Below are the calculated surface energy and minimum direct gap of 13 films that contain gallium. The calculations used PBEsol as implemented in the unnamed plane-wave code.

| crystal | crystal structure | film | surface energy (J/m²) | minimum direct gap (eV) |
|---|---|---|---|---|
| GaCl2(001) | Pnna | 14.2 Å | 0.036 | 3.574 |
| GaInF6(11-20) | R-3 | 10.3 Å | 0.695 | 3.276 |
| GaIn4P5(11-20) | R3m | 4.1 Å | 0.563 | 1.959 |
| NbGaO4(010) | Cmmm | 13.4 Å | 0.289 | 1.892 |
| AgGaS2(110) | I-42d | 6.0 Å | 0.443 | 1.800 |
| Ga3AlN4(010) | Cm | 4.7 Å | 2.091 | 1.471 |
| Ga2BSbAs2(11-20) | P3m1 | 3.9 Å | 0.610 | 1.448 |
| ScGaN2(10-10) | R-3m | 3.6 Å | 1.806 | 1.359 |
| Al4GaAs5(010) | Cm | 8.0 Å | 0.775 | 1.281 |
| Ga2GeTe(110) | I-42d | 4.2 Å | 0.486 | 1.154 |
| GaIn2Sb3(11-20) | P3m1 | 9.0 Å | 0.437 | 0.840 |
| GaCdSbSe(11-20) | R3m | 19.4 Å | 0.422 | 0.660 |
| Al3Ga2Sb5(100) | C2 | 14.6 Å | 0.828 | 0.432 |

In this table, minimum direct gap and surface energy show no clear relation to each other. For Ga3AlN4(010) and Ga2BSbAs2(11-20), the minimum direct gap is nearly equal (1.471 eV against 1.448 eV), whereas the surface energy differs markedly (2.091 J/m² against 0.610 J/m²). The highest surface energy in the table belongs to Ga3AlN4(010) (2.091 J/m²), the lowest to GaCl2(001) (0.036 J/m²).